**Computed ionisation energy and band gap for films that contain oxygen**

Here are ionisation energy and band gap of 11 films that contain oxygen. Every number comes from a PBEsol calculation in VASP 6.6.1.

| crystal | crystal structure | film | ionisation energy (eV) | band gap (eV) |
|---|---|---|---|---|
| Cd2SnO4(010) | – | 10 Å, Cd at the surface | 5.9 | 0.7 |
| MgZn3O4(100) | – | 11 Å, Mg at the surface | 5.2 | 1.4 |
| TiSnO4(100) | Pmn2_1 | 7.7 Å | 6.2 | 1.5 |
| Zr3Ti2O10(100) | – | 9 Å, Ti at the surface | 6.0 | 1.7 |
| TaNO(110) | P2_1/c | 10.5 Å | 5.4 | 1.7 |
| Ca2PbO4(010) | Pbam | 4.9 Å | 5.1 | 1.9 |
| ScAuO2(10-10) | P6_3/mmc | 5.6 Å | 5.4 | 2.4 |
| La3YO6(010) | Cm | 5.8 Å | 3.9 | 2.6 |
| LaTaO4(001) | P2_1/c | 11.5 Å | 5.7 | 3.9 |
| HfO2(110) | I4_1/amd | 5.6 Å | 6.7 | 3.9 |
| AlHO2(010) | Pnma | 7.1 Å | 6.5 | 3.9 |

Of all entries, HfO2(110) has the highest ionisation energy, at 6.7 eV. La3YO6(010) has the lowest, at 3.9 eV. In this set, band gap does not follow ionisation energy in any clear way.